Crystals that contain cobalt compared by Young's modulus and volume per atom

The table lists the Young's modulus and volume per atom of 10 crystals that contain cobalt, calculated with PET-OMat-S in UPET 0.3.1.

```
crystal     structure  Young's modulus (GPa)  volume per atom (Å³)
Cd3CoSe2S2       Amm2                   47.4                 25.75
CoNi2Ge6         Immm                   86.9                 15.35
NbCo2Ag         Pm-3m                  134.6                 14.24
Ti2CoNiGe2     Pmn2_1                  189.9                 13.93
Ti2TaCo3           Cm                  118.3                 13.67
FeCoPtMo       P4/mmm                  227.6                 13.46
AlCo2Cu2         Imm2                  156.5                 11.78
CoCu           P4/mmm                  140.5                 11.41
Fe2CoNi8Pt       Amm2                  230.9                 11.40
Fe2CoNiB4        Pmm2                  361.5                  7.90
```

Where the volume per atom is larger, the Young's modulus tends to be lower. The tendency does not hold for Ti2CoNiGe2 against CoCu. With a volume per atom of 13.93 Å³ against 11.41 Å³, Ti2CoNiGe2 still has a Young's modulus of 189.9 GPa, which is higher than the 140.5 GPa of CoCu. The mean Young's modulus is 273.3 GPa among the 3 crystals that contain iron and 124.9 GPa among the rest.